Minimum direct gap, mean nearest-neighbour distance, density and formation energy of crystals of space group P4mm that contain oxygen

The table below lists the minimum direct gap, mean nearest-neighbour distance, density and formation energy of 7 crystals of space group P4mm that contain oxygen, all calculated with LAK in VASP.

```
crystal     minimum direct gap (eV)  mean nearest-neighbour distance (Å)  density (g/cm³)  formation energy (eV/atom)
WMoO6                          0.60                               1.8146            5.446                      −2.280
Ti2SiPbO6                      1.18                               1.9190            5.034                      −2.527
Ti2SnPbO6                      2.36                               1.9815            6.134                      −2.621
HfTi2Pb3O9                     2.84                               2.0496            8.417                      −2.758
ZrTiPb2O6                      2.85                               2.0714            7.602                      −2.755
HfTiPb2O6                      3.50                               2.0560            8.836                      −2.814
SrZrO3                         4.42                               2.1922            5.143                      −3.616
```

With 2.1922 Å, SrZrO3 shows the largest mean nearest-neighbour distance in the table, while the smallest mean nearest-neighbour distance, 1.8146 Å, belongs to WMoO6. Moving to entries with a larger mean nearest-neighbour distance, one usually finds that the minimum direct gap is larger as well. Compared with HfTiPb2O6, ZrTiPb2O6 has a larger mean nearest-neighbour distance (2.0714 Å vs. 2.0560 Å) and still a smaller minimum direct gap (2.85 eV vs. 3.50 eV), contrary to the trend.